**Crystals that contain nitrogen: Debye temperature, shear modulus and elastic constant C33**

We calculated the Debye temperature, shear modulus and elastic constant C33 of 13 crystals that contain nitrogen. The method was PET-OMAD-S, and the program was UPET 0.3.1.

| crystal | structure | elastic Debye temperature (K) | shear modulus (GPa) | C33 (GPa) |
|---|---|---|---|---|
| TaNbVN3 | P3m1 | 692.73 | 208.5 | 734.8 |
| Ta2NbCN2 | P3m1 | 560.12 | 177.6 | 673.1 |
| TaVN | P4/nmm | 527.34 | 153.9 | 452.6 |
| HfMoCN | P-3m1 | 548.79 | 153.5 | 562.2 |
| Hf4Ti2CN5 | P-3m1 | 531.77 | 144.1 | 535.8 |
| ZrVN | P4/nmm | 600.27 | 122.8 | 387.0 |
| Sc3AlInN5 | R3m | 713.39 | 121.2 | 402.2 |
| Hf4AlN3 | P6_3/mmc | 426.24 | 113.9 | 294.4 |
| ZrHf2N2 | R-3m | 420.30 | 106.2 | 339.3 |
| SiGe5N8 | I-4 | 646.99 | 102.1 | 276.8 |
| Al5GaAs2N4 | P3m1 | 481.05 | 49.1 | 247.2 |
| ScInN2 | I-42d | 388.70 | 42.7 | 170.2 |
| MgHg2N2 | P-3m1 | 273.71 | 42.1 | 183.9 |

There is a tendency for elastic constant C33 and shear modulus to move in the same direction. Crystals with a higher elastic constant C33 mostly show a higher shear modulus. The trend does not hold for HfMoCN and TaVN. HfMoCN has a higher elastic constant C33 than TaVN (562.2 GPa and 452.6 GPa). Its shear modulus of 153.5 GPa is still lower than the 153.9 GPa of TaVN. The 3 crystals that contain tantalum have a mean elastic constant C33 of 620.2 GPa. For the others, the mean is 339.9 GPa. The elastic constant C33 of TaNbVN3 is the highest in this set, at 734.8 GPa. At the other end, ScInN2 has an elastic constant C33 of 170.2 GPa.